This table collects calculated maximum shift of a host atom and defect formation energy for 11 point defects in crystals that contain oxygen, obtained with PBE in Quantum ESPRESSO.

```
crystal    crystal structure                                               defect  max. shift of a host atom (Å)  defect formation energy (eV)
Zr3HfO8                   P1    Hf-on-Zr antisite (site 3 of 3), cell of 36 atoms                          0.016                         −0.33
TiO                    P-62m                          O vacancy, cell of 35 atoms                          0.059                          0.01
GaInCu2O4               Pmma    Ga-on-Cu antisite (site 2 of 2), cell of 32 atoms                          0.095                          0.03
BaTiO3                  Amm2                     F interstitial, cell of 31 atoms                          1.396                          0.84
Rh2O3                   R-3c                     H interstitial, cell of 41 atoms                          0.514                          1.09
LaAlO3                I4/mcm                     O interstitial, cell of 41 atoms                          0.714                          2.39
HfSnO4                  Cmmm  O vacancy (next to 1 Hf and 2 Sn), cell of 23 atoms                          0.150                          4.19
Zn2CdO3                 P3m1           Cd vacancy (site 2 of 2), cell of 35 atoms                          0.240                          4.29
SrTiO3      cubic perovskite                  Ti-on-Sr antisite, cell of 40 atoms                          0.044                          4.68
Mg2TiGeO6                 R3                  Mg-on-Ti antisite, cell of 40 atoms                          0.116                          6.45
MgZnO2                    Cm           Mg vacancy (site 2 of 3), cell of 35 atoms                          0.243                          8.10
```

Sorting by defect formation energy gives no clear order in maximum shift of a host atom. Of all entries, the Mg vacancy in MgZnO2 has the highest defect formation energy, 8.10 eV, and the Hf-on-Zr antisite in Zr3HfO8 the lowest, −0.33 eV.